**Calculated formation energy, volume per atom and band gap for crystals that contain lithium**

What follows is a table of formation energy, volume per atom and band gap for 7 crystals that contain lithium, computed with PBEsol in VASP. Only the mean atomic mass is not a calculated value here. It is taken from the formula of each crystal.

```
crystal             formation energy (eV/atom)  volume per atom (Å³)  band gap (eV)  mean atomic mass (u)
KLiNb2Se6 (R32)                        -0.7270                23.610          0.000                  70.6
LiAgTe (P4/nmm)                        -0.4457                20.142          0.000                  80.8
LiPd2Sn2 (P4/nmm)                      -0.3832                21.076          0.000                  91.4
CsLi2CuO2 (I4/mmm)                     -1.2517                14.122          2.185                  40.4
LiCuO (Cmme)                           -1.0812                12.200          1.038                  28.8
Li2Ag3Au3 (P-6m2)                      -0.2638                15.875          0.000                 116.0
LiAu8 (I4/mmm)                         -0.1580                16.503          0.000                 175.9
```

As a rough guide, the crystals whose volume per atom is larger are mostly the ones whose band gap is smaller. Compare CsLi2CuO2 with LiCuO: the volume per atom is 14.122 Å³ for CsLi2CuO2 and 12.200 Å³ for LiCuO, so CsLi2CuO2 has the larger volume per atom. Even so, its band gap of 2.185 eV is larger than the 1.038 eV of LiCuO. Of the crystals in the table, KLiNb2Se6 has the largest volume per atom (23.610 Å³) and LiCuO the smallest volume per atom (12.200 Å³).